# Table of band gaps for crystals that contain oxygen

We calculated the band gaps of 13 crystals that contain oxygen with PBEsol+U. The calculations were run in VASP, and the results are collected in the table below. Before these calculations, the structures had been relaxed with another method, PBE. The mean atomic mass listed here follows from the formula alone and is not an output of the calculations.

<table>
<tr><th>crystal</th><th>structure</th><th>mean atomic mass (u)</th><th>band gap (eV)</th></tr>
<tr><td>InCuO</td><td>Cmme</td><td>65</td><td>0.00</td></tr>
<tr><td>Nd2NiO4</td><td>I4/mmm</td><td>59</td><td>0.00</td></tr>
<tr><td>InCu3O2</td><td>Pmma</td><td>56</td><td>0.00</td></tr>
<tr><td>BaSrMoO4</td><td>I4mm</td><td>55</td><td>0.00</td></tr>
<tr><td>YScTa2O8</td><td>C2</td><td>52</td><td>3.75</td></tr>
<tr><td>W2MoO9</td><td>P-3m1</td><td>51</td><td>0.38</td></tr>
<tr><td>MnFeSb2O6</td><td>Cm</td><td>45</td><td>0.00</td></tr>
<tr><td>AlFe2BiO6</td><td>R3</td><td>44</td><td>1.83</td></tr>
<tr><td>Zn2GeSnO6</td><td>R3</td><td>42</td><td>1.86</td></tr>
<tr><td>BaSrTi2O6</td><td>P4mm</td><td>42</td><td>2.28</td></tr>
<tr><td>MgZn2O3</td><td>Cmc2_1</td><td>34</td><td>1.89</td></tr>
<tr><td>VCrO4</td><td>P-42_1m</td><td>28</td><td>0.48</td></tr>
<tr><td>MgTiO3</td><td>R-3</td><td>24</td><td>3.85</td></tr>
</table>

As a rule, crystals with a larger band gap have a lower mean atomic mass, though the tendency is not strict. Compare YScTa2O8 with VCrO4: the band gap of YScTa2O8 is larger (3.75 eV against 0.48 eV), while its mean atomic mass is higher (52 u against 28 u). This runs against the tendency.